Calculated in-plane Young's modulus and mean nearest-neighbour distance of sheets that contain tungsten

The in-plane Young's modulus and mean nearest-neighbour distance of 7 sheets that contain tungsten were computed with PBEsol. The unnamed code was used for all runs, and the table shows the results.

```json
[
  {"crystal": "NbWS4", "in-plane Young's modulus (N/m)": 120, "mean nearest-neighbour distance (Å)": 2.410},
  {"crystal": "Ti2WTe3Se3", "in-plane Young's modulus (N/m)": 59, "mean nearest-neighbour distance (Å)": 2.582},
  {"crystal": "NbWSe4", "in-plane Young's modulus (N/m)": 98, "mean nearest-neighbour distance (Å)": 2.536},
  {"crystal": "WMoS4", "in-plane Young's modulus (N/m)": 120, "mean nearest-neighbour distance (Å)": 2.393},
  {"crystal": "HfWTe3S", "in-plane Young's modulus (N/m)": 60, "mean nearest-neighbour distance (Å)": 2.593},
  {"crystal": "WMoTe3S", "in-plane Young's modulus (N/m)": 101, "mean nearest-neighbour distance (Å)": 2.549},
  {"crystal": "NbWTe4", "in-plane Young's modulus (N/m)": 59, "mean nearest-neighbour distance (Å)": 2.728}
]
```

The in-plane Young's modulus and the mean nearest-neighbour distance tend to move in opposite directions. A higher in-plane Young's modulus usually comes with a smaller mean nearest-neighbour distance. Compare HfWTe3S with Ti2WTe3Se3. The in-plane Young's modulus is 60 N/m for HfWTe3S and 59 N/m for Ti2WTe3Se3. The mean nearest-neighbour distance is 2.593 Å for HfWTe3S and 2.582 Å for Ti2WTe3Se3, so it is larger for the crystal with the higher in-plane Young's modulus. The mean in-plane Young's modulus is 70 N/m for the 4 crystals that contain tellurium, and 113 N/m for the others.